We computed the c-axis product of resistivity and mean free path, Fermi velocity and volume per atom of 6 crystals of space group P6_3/mmc with r2SCAN in the unnamed plane-wave code. The values are listed below.

| crystal | c-axis product of resistivity and mean free path (×10⁻¹⁶ Ω m²) | mean Fermi velocity (×10⁵ m/s) | volume per atom (Å³) |
|---|---|---|---|
| Cd | 11.09 | 11.203 | 21.801 |
| Pt | 9.50 | 3.594 | 15.337 |
| Au | 9.01 | 13.969 | 17.555 |
| TaGe | 8.12 | 4.052 | 21.747 |
| Pd | 7.14 | 2.396 | 14.945 |
| Rh | 3.51 | 4.295 | 13.739 |

Looking down the table, one sees that the c-axis product of resistivity and mean free path mostly follows the volume per atom: crystals with a larger volume per atom usually have a larger c-axis product of resistivity and mean free path. TaGe is an exception to this trend: its volume per atom is larger than that of Pt (21.747 Å³ against 15.337 Å³), yet its c-axis product of resistivity and mean free path is smaller (8.12 ×10⁻¹⁶ Ω m² against 9.50 ×10⁻¹⁶ Ω m²). Among the crystals in the table, Cd has the largest c-axis product of resistivity and mean free path (11.09 ×10⁻¹⁶ Ω m²) and Rh has the smallest c-axis product of resistivity and mean free path (3.51 ×10⁻¹⁶ Ω m²).